Calculated maximum atomic spin moments of crystals of space group P4/nmm that contain arsenic

We calculated the maximum atomic spin moments of 6 crystals of space group P4/nmm that contain arsenic with LDA, using VASP 6.6.1. The results are given in the table. All structures were first relaxed with PBEsol. The mean atomic mass follows directly from the formula and was not calculated.

```
crystal  mean atomic mass (u)  max. spin moment of an atom (μB)
Co2As                      64                               0.4
LiMnAs                     46                               3.2
Fe2As                      62                               2.1
Mn2As                      62                               2.7
LaMnAs                     90                               1.1
MnFeAs                     62                               2.8
```

In general, a larger maximum atomic spin moment goes with a lower mean atomic mass, with some exceptions. For LaMnAs and Co2As the order is not as expected. LaMnAs has a larger maximum atomic spin moment (1.1 μB against 0.4 μB) and a higher mean atomic mass (90 u against 64 u).